Below are the gap between filled and empty levels and maximum atomic spin moment of 16 point defects in crystals that contain nitrogen. All values were calculated at the PBE level with VASP.

| crystal | crystal structure | defect | gap between filled and empty levels (eV) | max. spin moment of an atom (μB) |
|---|---|---|---|---|
| GaIn2N3 | P3m1 | In vacancy (site 3 of 4), cell of 35 atoms | 0.000 | 0.49 |
| GaAlN2 | C222 | N vacancy, −0.5% biaxial strain in the (110) plane, cell of 31 atoms | 0.000 | 0.11 |
| SiGe2Sn3N8 | Imm2 | N interstitial, cell of 29 atoms | 0.000 | 0.36 |
| NiN2O6 | Pa-3 | Ni vacancy, cell of 35 atoms | 0.000 | 1.18 |
| AlGaIn2N4 | I-4 | N interstitial, cell of 33 atoms | 0.000 | 0.33 |
| ScAlN2 | Cm | 16.7% Sr | 0.000 | 0.27 |
| Nb2VN3 | Pmn2_1 | N vacancy (next to 4 Nb and 2 V), cell of 23 atoms | 0.000 | 0.40 |
| Al2Ga3In3N8 | Cm | In vacancy (site 3 of 3), cell of 31 atoms | 0.026 | 0.49 |
| Zr3Hf3N4O6 | Cm | 12.5% C | 0.119 | 0.27 |
| HfSi5N8 | Pm | Bi-doped, cell of 42 atoms | 0.192 | 0.19 |
| AlGaInN3 | Pmm2 | Ga vacancy, cell of 23 atoms | 0.195 | 0.53 |
| YScAl4N6 | Cm | 8.33% C | 0.224 | 0.32 |
| AlBN2 | Cm | B interstitial, cell of 33 atoms | 0.243 | 0.22 |
| Si3Ge3N8 | C2 | N vacancy (site 3 of 4), cell of 27 atoms | 0.279 | 0.20 |
| Si9Ge3N16 | P1 | N vacancy (site 3 of 16), cell of 27 atoms | 0.297 | 0.21 |
| LiSiNO | Pca2_1 | Mn-doped, cell of 32 atoms | 0.864 | 3.76 |

Within this table, knowing the maximum atomic spin moment of a crystal tells one little about its gap between filled and empty levels. At the upper end of the maximum atomic spin moment values is Mn-doped LiSiNO with 3.76 μB. At the lower end is the N vacancy in GaAlN2 with 0.11 μB.